The distance to the site's neighbours and change in volume per atom of 11 point defects in crystals that contain titanium were calculated with PET-OMAD-S by means of UPET. The values are reported in the table below.

| crystal | crystal structure | defect | mean distance to neighbours (Å) | change in volume (%) |
|---|---|---|---|---|
| BaTi2As2O | P4/mmm | Na-doped, cell of 24 atoms | 3.77 | -1.0 |
| TiNbAl6 | C2/m | 16.7% Zn | 2.79 | -1.0 |
| HfTiSi2Ge2 | F222 | Ta-doped, cell of 36 atoms | 2.79 | 0.0 |
| TiPd3 | P6_3/mmc | 2.78% Au | 2.76 | 0.4 |
| ZrTiSiGe | Pm | 12.5% Al | 2.72 | 0.7 |
| ZrTiSi2 | Pmn2_1 | 12.5% Ge | 2.66 | 0.8 |
| Ti2O3 | R-3c | 25% Sn | 2.50 | 10.1 |
| Ti3Ta3Al2C4 | P3m1 | 16.7% Ag | 2.39 | 0.7 |
| HfTi3N4 | Pmmm | 12.5% P | 2.38 | 7.7 |
| ZrTiVN3 | P3m1 | P-doped, cell of 24 atoms | 2.34 | 5.0 |
| Hf2Ti2NbC5 | R3m | 20% B | 2.33 | 2.6 |

The change in volume per atom and the distance to the site's neighbours are broadly related in the opposite sense, a larger change in volume per atom usually going with a smaller distance to the site's neighbours. The tendency does not hold for Ti2O3 with 25% Sn and Hf2Ti2NbC5 with 20% B. Here Ti2O3 with 25% Sn has the larger change in volume per atom (10.1 %, against 2.6 % for Hf2Ti2NbC5 with 20% B), but its distance to the site's neighbours, 2.50 Å, is larger than the 2.33 Å found for Hf2Ti2NbC5 with 20% B.